**Computed Fermi velocity and maximum atomic spin moment across crystals of three elements**

Calculations with LDA in CP2K gave the Fermi velocity and maximum atomic spin moment of 16 crystals of three elements, which are listed here. The calculations used structures previously relaxed with PBE. The mean atomic mass is derived from the formula of each crystal and is not a calculated quantity.

```
crystal  structure  mean atomic mass (u)  mean Fermi velocity (×10⁵ m/s)  max. spin moment of an atom (μB)
Co2NCl        P3m1                 41.83                             1.0                               0.0
Al2CoAg     P4/mmm                 55.19                             6.1                               0.5
VCo2Sn     Heusler                 71.88                             1.6                               1.1
TiCo2Sn    Heusler                 71.11                             3.0                               1.1
Cr2AsP       P-6m2                 52.47                             3.4                               2.5
Fe2NiCu     P4/mmm                 58.48                             3.8                               2.8
Fe2CoNi     P4/mmm                 57.33                             2.5                               2.9
Cr2BiP       P-6m2                 85.99                             3.7                               3.2
MnFeNi2      I-4m2                 57.04                             3.2                               3.5
MgFeO2        R-3m                 28.04                             1.9                               3.6
MnNi2Ge    Heusler                 61.24                             4.2                               3.7
MnFeTe2      P-3m1                 91.50                             2.9                               4.0
MnCd2Cu     P4/mmm                 85.83                             5.2                               4.0
CrGeTe2      P-3m1                 94.96                             4.9                               4.1
Mn2CdHg    Heusler                105.72                             4.5                               4.1
MnCrTe2      P-3m1                 90.53                             4.0                               4.2
```

MnCrTe2 shows the largest maximum atomic spin moment, 4.2 μB, while Co2NCl shows the smallest maximum atomic spin moment, 0.0 μB. As a rule, though with exceptions, the crystals with a higher mean atomic mass also have a larger maximum atomic spin moment. VCo2Sn and MgFeO2 run against this tendency: VCo2Sn has the higher mean atomic mass (71.88 u against 28.04 u), yet its maximum atomic spin moment is smaller (1.1 μB against 3.6 μB). For the 5 crystals that contain cobalt, the mean maximum atomic spin moment is 1.1 μB. For the remaining crystals it is 3.6 μB.